For 8 crystals of space group Pmn2_1, the table reports minimum optical phonon frequency and longitudinal speed of sound. All entries come from SevenNet-0 calculations run in SevenNet.

\begin{tabular}{lrr}
\hline
crystal & min. optical phonon at Γ (cm⁻¹) & longitudinal speed of sound (km/s) \\
\hline
In2SeS & 19.2 & 2.696 \\
PtRuSiGe & 56.8 & 4.123 \\
PtIrSi2 & 34.3 & 4.127 \\
HfNiSi2 & 83.8 & 4.939 \\
FePI & 84.1 & 4.511 \\
CoPtSiGe & 55.9 & 4.302 \\
AlCuTe2 & 42.9 & 3.676 \\
NaBiSeS & 30.3 & 2.977 \\
\hline
\end{tabular}

At 4.939 km/s, the longitudinal speed of sound of HfNiSi2 is the highest listed. In2SeS sits at the other end with 2.696 km/s. As a rule, though not always, the entries with a higher longitudinal speed of sound also show a higher minimum optical phonon frequency. PtIrSi2 and PtRuSiGe run against this tendency: PtIrSi2 has the higher longitudinal speed of sound of the two (4.127 km/s against 4.123 km/s), yet its minimum optical phonon frequency is lower (34.3 cm⁻¹ against 56.8 cm⁻¹). Crystals that contain silicon, 4 in all, reach a mean longitudinal speed of sound of 4.373 km/s. The remaining ones come to 3.465 km/s.